### Calculated mean nearest-neighbour distance, band gap, electron affinity and surface energy of films with (110) faces that contain nitrogen

Values of mean nearest-neighbour distance, band gap, electron affinity and surface energy are given for 7 films with (110) faces that contain nitrogen. They were obtained from PBE calculations run in the unnamed plane-wave code.

```
crystal       crystal structure    film  mean nearest-neighbour distance (Å)  band gap (eV)  electron affinity (eV)  surface energy (J/m²)
Y2Sc3N5(110)             I4/mmm   9.4 Å                                2.237           0.15                   3.074                    0.9
NbN(110)                 I4_1md   9.3 Å                                2.156           0.33                   2.653                    2.7
Sc3InN4(110)             P4/mmm   4.6 Å                                2.158           0.99                   2.836                    1.0
Sc4InN5(110)             I4/mmm   4.5 Å                                2.151           1.01                   2.713                    1.0
Sc2AlN3(110)             I4/mmm   4.4 Å                                2.053           1.12                   2.433                    1.0
NaGe2N3(110)             Cmc2_1  15.1 Å                                1.919           1.94                   2.698                    1.0
AlN(110)            zinc blende  12.4 Å                                1.868           2.66                   2.984                    2.2
```

AlN(110) has the largest band gap in the table, 2.66 eV. The smallest is that of Y2Sc3N5(110), 0.15 eV. The table shows a broad inverse relation between band gap and mean nearest-neighbour distance: a larger band gap usually accompanies a smaller mean nearest-neighbour distance. A deviation: Sc3InN4(110) has band gap 0.99 eV and mean nearest-neighbour distance 2.158 Å, while NbN(110) has band gap 0.33 eV and mean nearest-neighbour distance 2.156 Å. Although the band gap of Sc3InN4(110) is larger, its mean nearest-neighbour distance is larger. Averaged over the 4 crystals that contain scandium, the band gap is 0.82 eV. The average over the others is 1.64 eV.